# Data set: crystals of space group P2/m and their density and volume per atom

Below are 15 crystals of space group P2/m. Their density and volume per atom were computed at the MACE-MPA-0 level with MACE 0.3.16. The mean atomic masses require no calculation. They are taken from the formulas.

| crystal | density (g/cm³) | volume per atom (Å³) | mean atomic mass (u) |
|---|---|---|---|
| InCdS2Cl | 4.3 | 25.1 | 65.4 |
| Cd2Sn4Se3S3 | 5.7 | 25.1 | 86.1 |
| GaCdS2Cl | 3.8 | 24.3 | 56.3 |
| AlCdS2Cl | 3.3 | 23.9 | 47.8 |
| BaCaMg4P4 | 2.8 | 23.3 | 39.9 |
| FeNiS4 | 4.8 | 14.0 | 40.5 |
| Cu7AgO4 | 6.2 | 13.8 | 51.4 |
| KLaZrTiO6 | 5.2 | 13.3 | 41.3 |
| Ni5Pd3 | 10.0 | 12.7 | 76.6 |
| ZnGaFe6 | 7.8 | 12.4 | 58.8 |
| TaNb2VO8 | 6.2 | 12.1 | 45.5 |
| Co2Cu | 8.9 | 11.3 | 60.5 |
| ScGa2InN4 | 6.7 | 11.0 | 44.4 |
| ZrHfTi2N4 | 8.0 | 10.9 | 52.7 |
| HfTiCr2N4 | 8.4 | 9.6 | 48.3 |

There is a general trend between the volume per atom and the density. It is not strict, but a larger volume per atom mostly means a lower density. Ni5Pd3 and ScGa2InN4 run against this tendency. Although Ni5Pd3 has the larger volume per atom (12.7 Å³, compared with 11.0 Å³ for ScGa2InN4), its density of 10.0 g/cm³ is higher than the 6.7 g/cm³ of ScGa2InN4. Why is Ni5Pd3 denser than ScGa2InN4? It is not because its atoms are packed more tightly, since its volume per atom is larger. Its atoms are heavier on average: 76.6 u for Ni5Pd3 against 44.4 u for ScGa2InN4. That difference in mass accounts for the higher density. The mean volume per atom depends on the group. It is 24.6 Å³ for the 4 crystals that contain cadmium. It is 13.1 Å³ for those that do not.